Calculated outward shift of the neighbours, density of states near the Fermi level and maximum shift of a host atom of point defects in crystals that contain molybdenum

Listed below are the outward shift of the neighbours, density of states near the Fermi level and maximum shift of a host atom of 12 point defects in crystals that contain molybdenum, as calculated in GPAW with PBEsol.

\begin{tabular}{lrrrrr}
\hline
crystal & crystal structure & defect & mean outward shift of neighbours (Å) & DOS within 0.4 eV of the Fermi level (states/eV per atom) & max. shift of a host atom (Å) \\
\hline
YMo4N5 & P4/mmm & Mo vacancy, cell of 29 atoms & 0.092 & 0.537 & 0.3 \\
WMoSi3Ge & P4mm & Ge-on-Mo antisite, cell of 24 atoms & 0.057 & 0.301 & 0.1 \\
W7Mo & P-4m2 & W-on-Mo antisite, cell of 32 atoms & 0.001 & 0.462 & 0.0 \\
Al5CuWMo & P4/mmm & W-on-Al antisite (next to 8 Al and 4 W), cell of 32 atoms & -0.002 & 0.282 & 0.0 \\
MoSiGe & I4mm & Mo vacancy, cell of 26 atoms & -0.019 & 0.183 & 0.1 \\
TaWMo & I4mm & Mo-on-Ta antisite, cell of 27 atoms & -0.019 & 0.414 & 0.0 \\
ZrMo2 & cubic Laves & Mo-on-Zr antisite, cell of 24 atoms & -0.020 & 0.695 & 0.0 \\
WMoSi4 & P4/mmm & Si vacancy (next to 1 Mo, 5 Si and 4 W), cell of 23 atoms & -0.026 & 0.349 & 0.1 \\
Mo3Ge & Pm-3n & Mo vacancy, cell of 31 atoms & -0.040 & 0.535 & 0.1 \\
TiAl4Mo & Amm2 & Al vacancy (site 2 of 4), −1\% biaxial strain in the (010) plane, cell of 35 atoms & -0.041 & 0.614 & 0.2 \\
TaMo2B6 & P6/mmm & Ta vacancy, cell of 35 atoms & -0.057 & 0.386 & 0.1 \\
TaWMo2P4 & Amm2 & Mo vacancy (site 1 of 2), cell of 23 atoms & -0.060 & 0.338 & 0.1 \\
\hline
\end{tabular}

Among these crystals, the density of states near the Fermi level is highest for the Mo-on-Zr antisite in ZrMo2 (0.695 states/eV per atom) and lowest for the Mo vacancy in MoSiGe (0.183 states/eV per atom). The density of states near the Fermi level does not appear to follow the maximum shift of a host atom in any consistent way across this set of crystals. A mean density of states near the Fermi level of 0.278 states/eV per atom is found for the 3 crystals that contain silicon, compared with 0.474 states/eV per atom for the rest of the table.